We look at 8 crystals of four elements in this table. The band gap, effective electron mass and effective hole mass were calculated with SCAN, using VASP 6.6.1. We did not relax the structures with the same method. That step was done with PBEsol. The column for mean atomic mass needs no calculation. The formula gives it directly.

```
crystal,band gap (eV),electron mass (mₑ),mean atomic mass (u),hole mass (mₑ)
GaInAsP (Cm),0.419,0.049,73,0.1
Y3Al2InN6 (P3m1),1.569,0.246,43,0.5
ScAlGa2N4 (P-42m),2.954,0.270,33,1.6
B5SbAs2P2 (I-4m2),0.545,0.335,39,0.3
Mg2Pb3SeS4 (R3m),0.515,0.351,88,0.2
SrHfCO (P3m1),1.797,0.443,74,1.4
ScAlGaN3 (P3m1),1.794,0.497,31,0.7
Li2TaNbO6 (R-3),3.276,0.635,38,1.8
```

The order by the effective hole mass and the order by the band gap are the same, without exception. The band gap spans a range from 0.419 eV for GaInAsP to 3.276 eV for Li2TaNbO6.